Listed below are the volume per atom and density of 14 crystals of two elements, as calculated with PBE in the unnamed code. No calculation is involved in the mean atomic mass. It is fixed by the formula.

```
crystal             volume per atom (Å³)  mean atomic mass (u)  density (g/cm³)
Mo5Te (P6/mmm)                      18.2                 101.2              9.3
Ba3Mo (Cu3Au type)                  37.8                 127.0              5.6
KHf (Pmma)                          38.4                 108.8              4.7
PbB2 (P6/mmm)                       14.1                  76.3              9.0
AlH2 (P-3m1)                         8.3                   9.7              1.9
GeI (R-3m)                          29.5                  99.8              5.6
MoSi2 (P6_222)                      13.5                  50.7              6.2
CaO (zinc blende)                   18.0                  28.0              2.6
In8O11 (P1)                         13.8                  57.6              6.9
PN (Pnma)                            8.9                  22.5              4.2
Si4N (P6/mmm)                       15.7                  25.3              2.7
AgO3 (P6_3/mmc)                     13.0                  39.0              5.0
AlO2 (P6_422)                       10.2                  19.7              3.2
CuOs (C2)                           13.4                 126.9             15.8
```

Of all crystals here, AlH2 comes out with the lowest density, 1.9 g/cm³. At the other end is CuOs, with 15.8 g/cm³. On the whole, a higher mean atomic mass tends to come with a higher density. This does not hold for KHf and MoSi2. The mean atomic mass of KHf is higher (108.8 u against 50.7 u), but its density of 4.7 g/cm³ is lower than the 6.2 g/cm³ of MoSi2. The density of KHf is lower than that of MoSi2, despite its heavier atoms. Its atoms take up more room (38.4 Å³ against 13.5 Å³ per atom), and since density is mean atomic mass divided by volume per atom, this is what decides it. Likewise, Ba3Mo does not follow the tendency when set beside PbB2. Its mean atomic mass (127.0 u) is higher than that of PbB2 (76.3 u), while its density (5.6 g/cm³) is lower than that of PbB2 (9.0 g/cm³). Ba3Mo is less dense than PbB2 even though its atoms are heavier. This comes down to volume per atom alone, with 37.8 Å³ for Ba3Mo against 14.1 Å³ for PbB2.